# Table of maximum zone-centre phonon frequency without LO shift, formation energy, minimum optical phonon frequency and effective electron mass for crystals of three elements

Using PBE+D3(BJ) in Quantum ESPRESSO, we calculate the maximum zone-centre phonon frequency without LO shift, formation energy, minimum optical phonon frequency and effective electron mass for each of 6 crystals of three elements. The table shows the values.

```
crystal,structure,"max. phonon at Γ, no LO shift (cm⁻¹)",formation energy (eV/atom),min. optical phonon at Γ (cm⁻¹),electron mass (mₑ)
LiInO2,P4/nmm,704.56,-1.7134,61.81,0.44
Cs2HgSe,Heusler,77.68,-0.8010,41.06,0.31
Ge2CO2,I-4m2,779.35,-0.6976,168.45,0.28
In2SeS,R3m,260.67,-0.5336,41.56,0.10
In2SeS,P-3m1,274.28,-0.5331,19.54,0.10
GaInSe2,P6_3mc,266.44,-0.4921,17.56,0.08
```

As a tendency, the table pairs a larger effective electron mass with a lower formation energy. Of all entries, GaInSe2 shows the highest formation energy (-0.4921 eV/atom) and LiInO2 the lowest formation energy (-1.7134 eV/atom).